**Films with (100) faces that contain niobium: work function, surface energy and density of states near the Fermi level**

We calculated work function, surface energy and density of states near the Fermi level for 8 films with (100) faces that contain niobium. All values come from PBEsol calculations carried out in GPAW.

\begin{tabular}{lrrrrr}
\hline
crystal & crystal structure & film & work function (eV) & surface energy (J/m²) & DOS within 0.2 eV of the Fermi level (states/eV per atom) \\
\hline
TaNbC2(100) & C2/m & 17.8 Å & 3.7 & 1.8 & 0.302 \\
NbW(100) & Cmmm & 11.2 Å & 4.0 & 3.7 & 1.177 \\
NbS2(100) & rutile & 15.0 Å & 5.5 & 0.6 & 0.620 \\
Ta5NbC6(100) & C2/m & 9.4 Å & 4.1 & 3.6 & 0.387 \\
NbCrC(100) & P4/nmm & 7.7 Å & 4.0 & 3.5 & 0.802 \\
NbGa3(100) & I4/mmm & 3.8 Å & 4.0 & 1.8 & 0.904 \\
TaNb(100) & P2\_1/m & 5.6 Å & 3.9 & 2.8 & 1.278 \\
Zr2Ti2NbN5(100) & C2/m & 4.5 Å & 3.7 & 2.9 & 0.652 \\
\hline
\end{tabular}

Within this set, there is no evident tendency linking density of states near the Fermi level with work function.